# Crystals that contain gallium, calculated volume per atom, effective electron mass and effective hole mass

Calculations with PBE in GPAW gave volume per atom, effective electron mass and effective hole mass for 8 crystals that contain gallium, as tabulated below.

```
crystal             volume per atom (Å³)  electron mass (mₑ)  hole mass (mₑ)
Cs4GaB3Se12 (P1)                  31.940                1.11            1.61
Cs2GaTlCl3F3 (R3m)                26.543                0.46            1.06
Ga2Se3 (Cc)                       26.188                0.15            0.34
Al5GaSb2As4 (P1)                  25.648                0.08            0.17
Al2GaAs3 (Imm2)                   23.720                0.08            0.17
GaInP2 (P3m1)                     23.771                0.07            0.18
Al3Ga3Sb2As4 (Cm)                 25.723                0.05            0.11
Ga2In2AsP3 (Amm2)                 24.384                0.04            0.09
```

Crystals with a larger effective electron mass mostly have a larger volume per atom as well. Al2GaAs3 and Al3Ga3Sb2As4 do not fit this pattern. Effective electron mass is larger for Al2GaAs3 (0.08 mₑ against 0.05 mₑ), while its volume per atom is smaller (23.720 Å³ against 25.723 Å³). Mean volume per atom is 24.869 Å³ for the 4 crystals that contain arsenic and 27.111 Å³ for the rest.